For 10 crystals that contain oxygen, the band gaps were calculated with PBEsol+U in SIESTA. The values are collected in the following table. The structures were taken from an earlier relaxation with PBEsol. Unlike the other columns, the mean atomic mass is obtained from the formula rather than from the calculations.

| crystal | structure | mean atomic mass (u) | band gap (eV) |
|---|---|---|---|
| HfSnPb2O6 | I4mm | 80.76 | 2.323 |
| TiSnPb2O6 | Imm2 | 67.70 | 2.463 |
| ZrHfO4 | Cm | 55.62 | 4.440 |
| Sr2ZrTi2SnPb2O12 | I4mm | 54.36 | 2.139 |
| BaTi2PbO6 | Pmm2 | 53.63 | 2.149 |
| BaNiO3 | P6_3mc | 48.80 | 1.535 |
| YCuO2 | R-3m | 46.11 | 2.914 |
| TaAlGe2O6 | Fm-3m | 44.92 | 1.984 |
| Ti4Zn3SnO12 | Im-3 | 34.92 | 1.647 |
| NaFeO2 | C2/m | 27.71 | 1.252 |

The table shows a tendency for the mean atomic mass to be higher in crystals whose band gap is larger. The comparison of YCuO2 with Sr2ZrTi2SnPb2O12 departs from the trend: the band gap is 2.914 eV for YCuO2 and 2.139 eV for Sr2ZrTi2SnPb2O12, but the mean atomic mass is 46.11 u and 54.36 u, so YCuO2 has the lower value.